Data brief: substitution energy and maximum gap near the Fermi level of boron-doped crystals

The table lists substitution energy and maximum gap near the Fermi level for 13 boron-doped crystals. All values were calculated with PBEsol in VASP 6.6.1.

<table>
<tr><th>crystal</th><th>crystal structure</th><th>defect</th><th>substitution energy (eV)</th><th>max. gap near the Fermi level (eV)</th></tr>
<tr><td>Si3GeO8</td><td>Cmmm</td><td>B-doped, cell of 24 atoms</td><td>5.767</td><td>3.76</td></tr>
<tr><td>TiSiO4</td><td>C2</td><td>B-doped, cell of 36 atoms</td><td>3.955</td><td>3.60</td></tr>
<tr><td>SiGe3O8</td><td>C2</td><td>B-doped, cell of 48 atoms</td><td>3.933</td><td>3.35</td></tr>
<tr><td>HfSi2SnO8</td><td>I-4m2</td><td>B-doped, cell of 36 atoms</td><td>3.797</td><td>2.54</td></tr>
<tr><td>TlAgGeF6</td><td>F-43m</td><td>B-doped, cell of 36 atoms</td><td>3.237</td><td>3.36</td></tr>
<tr><td>Al5InN6</td><td>Cm</td><td>B-doped, cell of 24 atoms</td><td>2.836</td><td>2.48</td></tr>
<tr><td>Si5GeC6</td><td>P3m1</td><td>B-doped, cell of 48 atoms</td><td>1.982</td><td>1.25</td></tr>
<tr><td>Ge2TeS</td><td>Cm</td><td>B-doped, cell of 36 atoms</td><td>1.963</td><td>0.39</td></tr>
<tr><td>HfGeO4</td><td>Cmmm</td><td>B-doped, −0.8% biaxial strain in the (010) plane, cell of 24 atoms</td><td>1.907</td><td>2.45</td></tr>
<tr><td>Si4SnC5</td><td>R3m</td><td>B-doped, cell of 30 atoms</td><td>1.590</td><td>1.23</td></tr>
<tr><td>C</td><td>I4_1/amd</td><td>B-doped, −1% biaxial strain in the (001) plane, cell of 32 atoms</td><td>1.219</td><td>3.67</td></tr>
<tr><td>Si4Ge</td><td>R-3m</td><td>B-doped, cell of 40 atoms</td><td>0.849</td><td>0.34</td></tr>
<tr><td>Si3Ge2</td><td>Imm2</td><td>B-doped, cell of 30 atoms</td><td>0.604</td><td>0.24</td></tr>
</table>

No crystal here exceeds B-doped Si3GeO8 in maximum gap near the Fermi level, at 3.76 eV. None falls below B-doped Si3Ge2, at 0.24 eV. The trend is positive. A higher substitution energy usually comes with a larger maximum gap near the Fermi level. B-doped Al5InN6 and B-doped C form an exception. B-doped Al5InN6 has a higher substitution energy (2.836 eV against 1.219 eV). Its maximum gap near the Fermi level is smaller all the same (2.48 eV against 3.67 eV). The defects are neutral. Their energies refer to atoms exchanged with the pure elements.